**Table of longitudinal speed of sound, volume per atom and Fermi velocity for crystals that contain carbon**

We use SIESTA 5.4.2 to calculate, with LDA, the longitudinal speed of sound, volume per atom and Fermi velocity of 9 crystals that contain carbon. The table collects the results.

```
crystal  structure  longitudinal speed of sound (km/s)  volume per atom (Å³)  mean Fermi velocity (×10⁵ m/s)
VC       rock salt                              10.344                  8.63                            4.87
TaC      rock salt                               6.818                 10.73                            9.80
TaNbC2      P4/mmm                               7.768                 10.83                            8.78
NbC      rock salt                               8.971                 10.89                            8.24
HfTiC2      P4/mmm                               7.465                 10.97                            5.27
HfNbC2      P4/mmm                               7.474                 11.39                            7.06
ZrTaC2      P4/mmm                               7.461                 11.53                            7.57
TaSiC2         R3m                               6.548                 11.96                            3.86
In2CN         R-3m                               5.687                 12.99                            5.27
```

The longitudinal speed of sound and the volume per atom mostly move in opposite directions in this table. Compare HfNbC2 and TaC. The longitudinal speed of sound of HfNbC2 is higher, 7.474 km/s against 6.818 km/s, but its volume per atom is larger: 11.39 Å³ against 10.73 Å³.